**Results on Fermi velocity and density of states near the Fermi level for crystals of two elements**

Calculations with Elk at the PBE+SOC level have now been completed for 16 crystals of two elements, and the table gives their Fermi velocity and density of states near the Fermi level. Before these calculations, all structures were relaxed with PBEsol. Unlike the other columns, the mean atomic mass comes from the formula and not from the calculations.

```
crystal	structure	mean Fermi velocity (×10⁵ m/s)	mean atomic mass (u)	DOS within 0.2 eV of the Fermi level (states/eV per atom)
AuCl	rock salt	3.749	116.2	0.34
TiSi	Cmmm	4.414	38.0	0.54
HfSi	Cmmm	5.080	103.3	0.39
LaCu2	P6/mmm	5.354	88.7	0.61
RuSi2	fluorite	5.626	52.4	0.73
Li3Au	Fm-3m	7.159	54.4	0.31
Li3Zn	Fm-3m	7.426	21.5	0.46
CoSi2	fluorite	7.471	38.4	0.34
Li3Ag	Fm-3m	7.497	32.2	0.37
InAs	rock salt	8.111	94.9	0.56
HfN	rock salt	10.767	96.2	0.30
In2Au	CdI2 type	11.030	142.2	0.35
In2Cu	CdI2 type	11.097	97.7	0.33
InBi	rock salt	11.636	161.9	0.47
MgIn3	Cu3Au type	12.842	92.2	0.39
AlIn	Cmmm	14.499	70.9	0.46
```

The highest density of states near the Fermi level in the table belongs to RuSi2, at 0.73 states/eV per atom, and the lowest to HfN, at 0.30 states/eV per atom. Here, density of states near the Fermi level seems unrelated to mean atomic mass. Of the crystals listed, 3 contain gold. Their mean density of states near the Fermi level is 0.33 states/eV per atom, while the remaining ones average 0.46 states/eV per atom. Although TiSi and CoSi2 have nearly the same mean atomic mass (38.0 u and 38.4 u), their densities of states near the Fermi level differ clearly, at 0.54 states/eV per atom and 0.34 states/eV per atom.